# Crystals that contain boron and their calculated volume per atom, net spin moment per atom and formation energy

This entry collects the volume per atom, net spin moment per atom and formation energy of 10 crystals that contain boron. The values are results of PBE calculations performed with VASP 6.6.1.

| crystal | volume per atom (Å³) | net moment per atom (μB) | formation energy (eV/atom) |
|---|---|---|---|
| BaMn4B (Pnma) | 16.4 | 1.949 | 0.38 |
| CdCo22B6 (Fm-3m) | 10.0 | 0.935 | -0.10 |
| Mn22CrB3C3 (R3m) | 9.8 | 0.514 | -0.15 |
| Sr3Co11B4 (P6/mmm) | 12.6 | 0.503 | -0.03 |
| ScCrB4 (Pmmm) | 8.7 | 0.190 | -0.62 |
| Mg2NiIr5B2 (P4/mbm) | 12.9 | 0.064 | -0.37 |
| Mn15Cr8B6 (Fm-3m) | 10.1 | 0.060 | -0.16 |
| V6Al2Fe4B (Fd-3m) | 12.2 | 0.000 | -0.17 |
| Ni20Sn3B6 (Fm-3m) | 10.5 | 0.000 | -0.27 |
| Sc2NbCo5B2 (P4/mbm) | 11.8 | 0.000 | -0.48 |

Taken as a whole, the table shows a higher formation energy for crystals whose net spin moment per atom is larger. The tendency does not hold for ScCrB4 and V6Al2Fe4B. With a net spin moment per atom of 0.190 μB, ScCrB4 lies above V6Al2Fe4B at 0.000 μB, yet the formation energy of ScCrB4 is lower, with -0.62 eV/atom against -0.17 eV/atom. Of the crystals listed, 3 contain manganese. Their mean formation energy is 0.02 eV/atom, compared with -0.29 eV/atom for the others.